Using MACE 0.3.16 with MACE-MPA-0+D3(BJ), we computed the defect formation energy, outward shift of the neighbours and maximum shift of a host atom of 9 niobium vacancies. The results are listed in the table.

```
crystal    crystal structure                                      defect  defect formation energy (eV)  mean outward shift of neighbours (Å)  max. shift of a host atom (Å)
LiNbO2              P6_3/mmc                Nb vacancy, cell of 31 atoms                          2.19                                  0.06                            0.1
Nb2Br5Cl3                 Cm                Nb vacancy, cell of 29 atoms                          3.58                                  0.20                            0.8
LaScNb2O8                I-4  Nb vacancy (site 1 of 2), cell of 23 atoms                         12.00                                  0.42                            0.8
YNbO4                   P2_1                Nb vacancy, cell of 23 atoms                         12.91                                  0.33                            1.2
La3NbO7                 Cmcm                Nb vacancy, cell of 43 atoms                         15.66                                  0.22                            0.4
K3TaNb2O9               P4mm  Nb vacancy (site 1 of 2), cell of 29 atoms                         15.80                                  0.06                            0.2
LiNbO3                   R3c                Nb vacancy, cell of 39 atoms                         15.98                                  0.29                            0.5
Li2NbSbO6                 R3                Nb vacancy, cell of 39 atoms                         16.25                                  0.12                            0.2
Li2TaNbO6                 R3                Nb vacancy, cell of 39 atoms                         16.72                                  0.26                            0.5
```

Within this set of crystals, maximum shift of a host atom and defect formation energy showed no clear connection. The defect formation energy ranged from 2.19 eV for the Nb vacancy in LiNbO2 to 16.72 eV for the Nb vacancy in Li2TaNbO6. Only neutral defects were considered, with energies given relative to exchanging atoms with the pure elements.